Calculated density and volume per atom are given for 11 crystals of space group C2. The calculations were done with PET-MAD-S 1.6+D3(BJ) in UPET 0.3.1. The column of mean atomic mass comes from the formula, not from the calculations.

| crystal | mean atomic mass (u) | density (g/cm³) | volume per atom (Å³) |
|---|---|---|---|
| ZrHfSn2Se8 | 94.91 | 5.0 | 31.23 |
| TiSi2O6 | 22.23 | 2.7 | 13.92 |
| CaMgZn2Sn2Se8 | 76.02 | 4.5 | 27.91 |
| ZnIn4CdSe8 | 90.63 | 5.4 | 27.65 |
| Ga3In2P5 | 59.37 | 4.5 | 21.94 |
| Al2Ga4SbAs4P | 65.44 | 4.7 | 23.01 |
| In2Ag2TeSe3 | 101.24 | 5.8 | 28.82 |
| Ga3In2As5 | 81.34 | 5.5 | 24.55 |
| Ga3In2N5 | 50.88 | 6.6 | 12.79 |
| Hf2SiGe3N8 | 51.07 | 7.5 | 11.26 |
| AlGa3In2As6 | 76.28 | 5.2 | 24.19 |

Between density and mean atomic mass, no clear connection appears in this table. Of all entries, the density of Hf2SiGe3N8 is highest (7.5 g/cm³). That of TiSi2O6 is lowest (2.7 g/cm³). Consider Ga3In2N5 6.6 g/cm³, Ga3In2P5 4.5 g/cm³, Ga3In2As5 5.5 g/cm³. One element is replaced by the next one down its group. The density does not change in one direction.